For 7 crystals of space group Pm-3m, the mean nearest-neighbour distance and bulk modulus were calculated with PBEsol+D3(BJ), using GPAW 26.7.0, and the results are collected in the following table. It should be kept in mind that the mean atomic mass is determined by the formula, not by the calculations.

```
crystal,mean atomic mass (u),mean nearest-neighbour distance (Å),bulk modulus (GPa)
S,32.1,2.515,102.5
Sr4TeS3,71.8,3.042,51.3
Se,79.0,2.754,89.4
Sr4Te3S,95.7,3.192,42.7
Sn,118.7,2.988,61.3
Sb,121.8,3.011,71.3
Bi,209.0,3.176,59.9
```

The bulk modulus is highest for S, at 102.5 GPa, and lowest for Sr4Te3S, at 42.7 GPa. In general, the mean nearest-neighbour distance decreases as the bulk modulus increases, although the correspondence is not strict. One departure concerns Sb and Sn. With a bulk modulus of 71.3 GPa, Sb exceeds Sn (61.3 GPa), while its mean nearest-neighbour distance, at 3.011 Å, is larger than that of Sn, at 2.988 Å.